This entry collects the volume per atom and density of 10 crystals of space group Pmmm. The values are results of PET-OMat-S calculations performed with UPET. Unlike the other columns, the mean atomic mass requires no calculation, being fixed by the formula.

```
crystal     volume per atom (Å³)  density (g/cm³)  mean atomic mass (u)
MgMn2Al4Ni                 14.08            4.436                  37.6
YAl3N4                     10.23            4.582                  28.2
Cr3AlB4                     8.72            5.383                  28.3
Ti2NbN3                    10.13            6.301                  38.4
ZrHfSi2                    17.99            7.518                  81.5
Pb4Te2SeS                  32.21            7.700                 149.4
Ga2Fe3Ag3                  14.95            8.754                  78.8
Zn2NiPd                    13.26            9.262                  74.0
Hf2TaNbC4                  12.75           11.054                  84.9
TiTa3C4                    11.01           12.046                  79.8
```

At the upper end of the range in volume per atom stands Pb4Te2SeS, with 32.21 Å³. At the lower end stands Cr3AlB4, with 8.72 Å³. As a rule, the volume per atom and the mean atomic mass rise together in this table, although individual crystals may depart from this. An exception is found in MgMn2Al4Ni and TiTa3C4. The volume per atom of MgMn2Al4Ni is larger (14.08 Å³ against 11.01 Å³), but its mean atomic mass, at 37.6 u, is lower than that of TiTa3C4, at 79.8 u. The same irregularity appears in the comparison of Ga2Fe3Ag3 with Hf2TaNbC4. Here the volume per atom of Ga2Fe3Ag3 (14.95 Å³) is larger than that of Hf2TaNbC4 (12.75 Å³), and yet the mean atomic mass of Ga2Fe3Ag3 is lower, 78.8 u against 84.9 u.